**Crystals of space group P4_2/mnm that contain oxygen and their calculated minimum direct gaps**

The minimum direct gaps of 6 crystals of space group P4_2/mnm that contain oxygen, calculated at the GLLB-SC level with GPAW 26.7.0, are listed in the table. Structural relaxation was performed separately, using PBEsol, before the properties were computed. Mean atomic masses were obtained from the formulae rather than from the calculations.

```
crystal  mean atomic mass (u)  minimum direct gap (eV)
SnO2                     50.2                     3.02
MgTa2O6                  53.6                     5.32
MgO                      20.2                     7.08
SiO2                     20.0                     8.62
GeO2                     34.9                     3.44
TiO2                     26.6                     3.82
```

In most cases, the mean atomic mass is lower where the minimum direct gap is larger. An exception is provided by MgTa2O6 and GeO2: MgTa2O6 has the larger minimum direct gap (5.32 eV against 3.44 eV), yet its mean atomic mass is higher (53.6 u against 34.9 u).

A steady decline in minimum direct gap is observed along the series SiO2 8.62 eV, GeO2 3.44 eV, SnO2 3.02 eV, in which one element is exchanged for successively heavier members of the same group. With 8.62 eV, the minimum direct gap of SiO2 is the largest in the set. The smallest minimum direct gap, 3.02 eV, is calculated for SnO2.